For 14 films with (110) faces, the table reports the work function, mean nearest-neighbour distance and density of states near the Fermi level. All entries come from PBEsol calculations that we run in the unnamed code.

```
crystal          crystal structure                    film  work function (eV)  mean nearest-neighbour distance (Å)  DOS within 0.2 eV of the Fermi level (states/eV per atom)
TaMoN(110)                  P4/nmm                   4.3 Å               3.883                                2.146                                                        0.6
HfCd(110)                        –  9 Å, Cd at the surface               3.815                                2.966                                                        0.8
TiN(110)                 rock salt                  17.8 Å               3.189                                2.061                                                        0.4
Y4HfN5(110)                   I4/m                  10.7 Å               1.550                                2.256                                                        0.2
Ru(110)                        fcc                  12.0 Å               4.486                                2.582                                                        1.2
HfTiSi2Ge2(110)               F222                   8.6 Å               4.147                                2.544                                                        0.6
ZrC(110)                 rock salt                   6.6 Å               3.057                                2.171                                                        0.2
V3GeN(110)                    Cmcm                   5.7 Å               3.944                                1.999                                                        0.8
AlFe2Co(110)                     –  8 Å, Co at the surface               5.014                                2.395                                                        1.2
FeCoB(110)                    Fmmm                   7.1 Å               4.570                                2.023                                                        0.8
Hf3TiC4(110)                P4/mmm                   6.8 Å               4.065                                2.201                                                        0.2
MnRhSb(110)           half-Heusler                   6.4 Å               4.522                                2.556                                                        1.0
Nb8Au(110)                  I4/mmm                   6.8 Å               4.617                                2.773                                                        1.3
LaLuSe2(110)                     –  8 Å, Lu at the surface               3.391                                2.838                                                        0.7
```

Of all entries, AlFe2Co(110) shows the largest work function, at 5.014 eV, while Y4HfN5(110) shows the smallest work function, at 1.550 eV. A larger work function mostly goes with a higher density of states near the Fermi level in this set.

The trend does not hold for Hf3TiC4(110) and LaLuSe2(110). Although the work function of Hf3TiC4(110) is larger (4.065 eV against 3.391 eV), its density of states near the Fermi level is lower (0.2 states/eV per atom against 0.7 states/eV per atom). HfTiSi2Ge2(110) and HfCd(110) form another exception. HfTiSi2Ge2(110) has the larger work function (4.147 eV versus 3.815 eV), yet its density of states near the Fermi level is lower (0.6 states/eV per atom versus 0.8 states/eV per atom). Averaged over the 4 crystals that contain nitrogen, the work function is 3.142 eV. The other crystals give a mean of 4.168 eV.